**Volume per atom, band gap and heat capacity at 300 K for a set of crystals of four elements**

Each row gives volume per atom, band gap and heat capacity at 300 K for one of 10 crystals of four elements. The values come from r2SCAN calculations in VASP 6.6.1.

```
crystal               volume per atom (Å³)  band gap (eV)  isobaric heat capacity at 300 K (J/(K·mol of atoms))
B3SbAsP (Cm)                        14.296           0.82                                                  16.9
Si2SnPbO8 (Cmmm)                    10.301           1.60                                                  17.4
Ba2NbAlO6 (Fm-3m)                   12.669           3.46                                                  20.0
MgSiAsP (I2_12_12_1)                22.017           1.56                                                  21.5
CdSiAsP (I2_12_12_1)                22.539           1.50                                                  22.1
Ga3SbAsP (Cm)                       23.729           0.76                                                  23.1
Cu2HgSiSe4 (I-42m)                  22.553           0.23                                                  23.6
In3SbAsP (Cm)                       29.584           0.00                                                  23.6
GaInCu2Se4 (I-4)                    23.191           0.32                                                  24.0
Cu2HgSiTe4 (I-42m)                  28.020           0.29                                                  24.1
```

Where the heat capacity at 300 K is higher, the volume per atom is mostly larger too. Cu2HgSiSe4 and Ga3SbAsP go against this tendency. Cu2HgSiSe4 has the higher heat capacity at 300 K of the two (23.6 J/(K·mol of atoms) against 23.1 J/(K·mol of atoms)). Yet its volume per atom is smaller: 22.553 Å³ against 23.729 Å³. The heat capacity at 300 K ranges from 16.9 J/(K·mol of atoms) for B3SbAsP to 24.1 J/(K·mol of atoms) for Cu2HgSiTe4. The 3 crystals that contain copper have a mean heat capacity at 300 K of 23.9 J/(K·mol of atoms). The others have a mean of 20.7 J/(K·mol of atoms).